## Calculated formation energy, Poisson's ratio, density and minimum optical phonon frequency: crystals of space group Immm

For 9 crystals of space group Immm, we calculated the formation energy, Poisson's ratio, density and minimum optical phonon frequency with SevenNet-l3i5, using SevenNet. The results are collected in the table.

```
crystal     formation energy (eV/atom)  Poisson's ratio  density (g/cm³)  min. optical phonon at Γ (cm⁻¹)
RuSi3O8                        −2.0856           0.2921              4.9                              183
Zr2VN3                         −1.4111           0.3185              6.8                              139
Ni2Pd                           0.0258           0.3569              9.9                              139
Hf3CN2                         −1.5742           0.2646             13.3                              111
Zr2ZnNiGe2                     −0.6802           0.3326              7.5                               92
Co2Ni3Si10                     −0.4253           0.4149              4.9                               72
CoMo3                           0.1169           0.4161              9.8                               70
Nb2CrCN2                       −0.5493           0.3175              7.4                               56
SiGe2SnO8                      −1.7901           0.2609              5.8                             −157
```

The highest Poisson's ratio in the table belongs to CoMo3 and the lowest Poisson's ratio to SiGe2SnO8. As a tendency, a crystal with a higher Poisson's ratio also has a higher formation energy.

Not every pair fits. Take RuSi3O8 (Poisson's ratio 0.2921, formation energy −2.0856 eV/atom) and Hf3CN2 (Poisson's ratio 0.2646, formation energy −1.5742 eV/atom): RuSi3O8 has the higher Poisson's ratio, yet its formation energy is lower. On average, the Poisson's ratio is 0.3681 for the 3 crystals that contain nickel. For the remaining crystals it is 0.3116. By convention, the table gives imaginary phonon frequencies as negative values. If such a value occurs, the structure is not stable in this form.